Below are 10 crystals that contain phosphorus. Their band gap, density and volume per atom were calculated using PBE+D4 as implemented in CP2K. The mean atomic mass is not a calculated result but follows from the formula.

```
crystal            band gap (eV)  mean atomic mass (u)  density (g/cm³)  volume per atom (Å³)
InTlP2 (R3m)               0.000                  95.3              5.9                 26.75
In2AsP (R3m)               0.000                  83.9              5.1                 27.26
CaCdPCl (P-6m2)            0.381                  54.7              3.4                 27.06
Al2SbP (P-4m2)             0.626                  51.7              3.5                 24.39
Al2In2AsP3 (Pmm2)          1.287                  56.4              4.0                 23.47
Al2Ga2AsP3 (Pmm2)          1.391                  45.2              3.6                 20.87
Al3Ga2InP6 (Cm)            1.474                  43.4              3.4                 21.08
Li3PSe3S (Cm)              1.925                  40.1              3.1                 21.46
BiPO4 (P2_1/c)             3.540                  50.7              6.7                 12.62
LuPO4 (P6_222)             5.474                  45.0              5.4                 13.79
```

In most cases a crystal with a larger band gap has a smaller volume per atom. Compare Li3PSe3S and Al2Ga2AsP3: 1.925 eV against 1.391 eV for the band gap, but 21.46 Å³ against 20.87 Å³ for the volume per atom, so the volume per atom of Li3PSe3S is larger despite its larger band gap.

The largest volume per atom belongs to In2AsP (27.26 Å³), the smallest volume per atom to BiPO4 (12.62 Å³). Averaged over the 4 crystals that contain indium, the volume per atom is 24.64 Å³. For the others it is 20.03 Å³.

Some of these crystals exist only on paper, and calculations of this sort do not show which of them can be made.